This entry collects ionisation energy, minimum direct gap and electron affinity for 18 films that contain oxygen. None of the values is measured: I calculated all of them in GPAW 26.7.0 with PBEsol. The structures used here had been relaxed beforehand with r2SCAN, not with the method of the calculations themselves.

```
crystal        crystal structure    film  ionisation energy (eV)  minimum direct gap (eV)  electron affinity (eV)
CdSeO4(100)               Pmn2_1   9.9 Å                    7.75                    2.406                    5.65
TiO2(010)                   Pbca   9.2 Å                    7.89                    2.438                    5.45
ZnO(10-10)              wurtzite  11.4 Å                    5.82                    0.862                    4.96
ZnCdO2(11-20)               P3m1   6.8 Å                    5.82                    0.885                    4.94
NaMoO3F(010)              P2_1/m   3.7 Å                    7.92                    3.590                    4.33
SiGeO4(010)                   Pc   7.1 Å                    7.61                    3.374                    4.27
Ta2O5(010)                  Cmmm   6.6 Å                    5.66                    2.651                    4.01
HfTiO4(010)             P2_12_12   5.1 Å                    6.74                    2.856                    3.88
LiInO2(110)             I4_1/amd   6.1 Å                    5.52                    1.650                    3.87
SiO2(100)                 rutile   8.4 Å                    8.46                    4.680                    3.78
MgZnO2(11-20)               P3m1   4.9 Å                    5.68                    2.187                    3.49
NaReO4(101)               I4_1/a   9.8 Å                    7.10                    3.750                    3.36
PbSO3(010)                P2_1/m   8.0 Å                    5.63                    2.402                    3.30
Si2N2O(010)               Cmc2_1  11.1 Å                    6.36                    3.330                    3.10
NaNO2(100)                  Imm2   5.3 Å                    5.22                    2.367                    2.99
Ba2YNbO6(110)              Fm-3m  12.0 Å                    5.23                    2.555                    2.68
BaGeO3(001)           P2_12_12_1  12.8 Å                    5.14                    3.511                    1.73
LaCuO2(11-20)               R-3m   9.6 Å                    3.43                    1.920                    1.55
```

- The largest electron affinity in the table belongs to CdSeO4(100) (5.65 eV), the smallest to LaCuO2(11-20) (1.55 eV).
- A larger electron affinity mostly goes with a higher ionisation energy in this table.
- ZnO(10-10) has a larger electron affinity than SiO2(100) (4.96 eV against 3.78 eV), yet its ionisation energy is lower: 5.82 eV against 8.46 eV.